**Calculated net spin moment per atom and degree of spin polarisation near the Fermi level of crystals of three elements**

Here you find 11 crystals of three elements with their net spin moment per atom and degree of spin polarisation near the Fermi level, each calculated with PBEsol in GPAW 26.7.0.

```
crystal   structure  net moment per atom (μB)  degree of spin polarisation (%)
Li6CoSb2      P-62m                     0.089                            48.82
Al2CoNi3       P4mm                     0.109                            36.78
NbNi4Sn       F-43m                     0.125                            19.71
Al2CoNi        P2/m                     0.161                            30.95
Ti3MnS6         R-3                     0.284                            22.15
ZnCo2As     Heusler                     0.321                            28.09
V2In3As3        R32                     0.534                            24.94
HfMnGa2        Cmmm                     0.588                             1.64
BiFeO3         P4mm                     0.951                            27.49
FeCoO2       P4/mmm                     1.738                            76.64
Fe3Co4Pt       Cmmm                     1.892                            44.80
```

- Fe3Co4Pt has the largest net spin moment per atom in the table, 1.892 μB, and Li6CoSb2 has the smallest, 0.089 μB.
- This set of crystals shows no clear link between net spin moment per atom and degree of spin polarisation near the Fermi level.
- The mean net spin moment per atom is 1.527 μB for the 3 crystals that contain iron and 0.276 μB for the rest.